## Effective electron mass, maximum zone-centre phonon frequency without LO shift and mean nearest-neighbour distance computed for crystals of space group I-4m2

The effective electron mass, maximum zone-centre phonon frequency without LO shift and mean nearest-neighbour distance given below for 13 crystals of space group I-4m2 come from calculations with PBEsol in VASP 6.6.1.

| crystal | electron mass (mₑ) | max. phonon at Γ, no LO shift (cm⁻¹) | mean nearest-neighbour distance (Å) |
|---|---|---|---|
| Lu2H2C | 1.6 | 1648.73 | 2.1152 |
| B3AsN2 | 0.3 | 990.63 | 1.6987 |
| HfTiO4 | 0.8 | 683.56 | 1.9777 |
| B3Sb2As | 0.3 | 657.88 | 2.1833 |
| Ga2InB2P5 | 0.3 | 645.22 | 2.1799 |
| ScAl2InN4 | 0.5 | 641.59 | 2.0329 |
| Be4CdSe5 | 0.3 | 578.71 | 2.2729 |
| Al3P2N | 0.2 | 529.72 | 2.1628 |
| BeCd2Te2Se | 0.1 | 447.36 | 2.5594 |
| Al2InSbAs2 | 0.1 | 350.80 | 2.5434 |
| MgCd2SeS2 | 0.1 | 336.91 | 2.5095 |
| Zn5TeSe2S2 | 0.1 | 301.72 | 2.4108 |
| MgCd2Se3 | 0.1 | 288.94 | 2.6035 |

The effective electron mass tends to follow the maximum zone-centre phonon frequency without LO shift, being larger for most crystals whose maximum zone-centre phonon frequency without LO shift is higher. B3AsN2 and ScAl2InN4 go against this tendency: with a maximum zone-centre phonon frequency without LO shift of 990.63 cm⁻¹, B3AsN2 exceeds ScAl2InN4 (641.59 cm⁻¹) in this respect, yet its effective electron mass, 0.3 mₑ, is smaller than that of ScAl2InN4, 0.5 mₑ. The 5 crystals that contain selenium have a mean maximum zone-centre phonon frequency without LO shift of 390.73 cm⁻¹, compared with 768.52 cm⁻¹ for the others. Across the table, the maximum zone-centre phonon frequency without LO shift ranges from 288.94 cm⁻¹ for MgCd2Se3 to 1648.73 cm⁻¹ for Lu2H2C.